This table holds effective hole mass, effective electron mass and minimum direct gap for 8 crystals that contain oxygen. The values come from WC calculations run in FLEUR MaX-R8.1. These calculations start from structures that had already been relaxed with LDA. Unlike the other columns, the mean atomic mass comes from the formula and was not calculated.

\begin{tabular}{lrrrr}
\hline
crystal & hole mass (mₑ) & mean atomic mass (u) & electron mass (mₑ) & minimum direct gap (eV) \\
\hline
CsKO (half-Heusler) & 2.11 & 63 & 0.361 & 2.6 \\
ScGaIn2O6 (R3) & 2.01 & 44 & 0.290 & 2.7 \\
Zn6SnO8 (Fm-3m) & 0.82 & 43 & 0.215 & 1.2 \\
AlGaIn2O6 (P-6m2) & 1.77 & 42 & 0.244 & 2.4 \\
MgSnO3 (R-3) & 1.83 & 38 & 0.300 & 3.1 \\
ZrGeO4 (Pmmn) & 1.46 & 38 & 0.285 & 1.3 \\
ZrTiO4 (I-4m2) & 2.65 & 34 & 0.716 & 2.6 \\
SiCO4 (Cmmm) & 1.48 & 17 & 0.482 & 2.2 \\
\hline
\end{tabular}

There is a tendency for the effective hole mass to be larger in crystals whose minimum direct gap is larger. Compare MgSnO3 with ZrTiO4. With 3.1 eV, MgSnO3 has a larger minimum direct gap than ZrTiO4 (2.6 eV), and still its effective hole mass of 1.83 mₑ is smaller than that of ZrTiO4, which is 2.65 mₑ. Of all entries, MgSnO3 has the largest minimum direct gap (3.1 eV) and Zn6SnO8 the smallest minimum direct gap (1.2 eV).